## Table of maximum shift of a host atom, outward shift of the neighbours and defect formation energy for oxygen vacancies

This table collects calculated maximum shift of a host atom, outward shift of the neighbours and defect formation energy for 11 oxygen vacancies, obtained with PBEsol in VASP.

```
crystal    crystal structure                                                                defect  max. shift of a host atom (Å)  mean outward shift of neighbours (Å)  defect formation energy (eV)
BaTiO3      cubic perovskite                                           O vacancy, cell of 34 atoms                           0.23                                 0.233                          4.97
HfTi3O8                 C222                             O vacancy (site 1 of 3), cell of 35 atoms                           0.15                                 0.057                          5.66
MgNiO2                  R-3m                                           O vacancy, cell of 27 atoms                           0.15                                −0.027                          4.02
MgAlInO4                 R3m                   O vacancy (next to 3 In and 1 Mg), cell of 27 atoms                           0.06                                −0.027                          4.70
Li2O                    R-3m  O vacancy, +1.6% biaxial strain in the (111) plane, cell of 23 atoms                           0.08                                 0.071                          6.72
ScNbGe2O8                I-4                             O vacancy (site 2 of 2), cell of 23 atoms                           0.41                                −0.413                          3.58
Ba2ZrSnO6              Fm-3m                                           O vacancy, cell of 39 atoms                           0.39                                −0.127                          4.73
LaYO3                   P3m1                             O vacancy (3-fold site), cell of 29 atoms                           0.45                                 0.074                          6.47
K3TaNb2O9               P4mm                             O vacancy (site 3 of 6), cell of 29 atoms                           0.15                                 0.079                          5.93
ZrTi3O8                 C222                             O vacancy (site 1 of 3), cell of 35 atoms                           0.19                                 0.149                          5.38
MgZn4O5                   Cm                             O vacancy (site 3 of 5), cell of 29 atoms                           0.23                                −0.216                          3.81
```

The values of maximum shift of a host atom span from 0.45 Å for the O vacancy in LaYO3 down to 0.06 Å for the O vacancy in MgAlInO4. Within this table, the defect formation energy cannot be read from the maximum shift of a host atom. All defects are neutral. Their energies refer to atoms exchanged with the pure elements.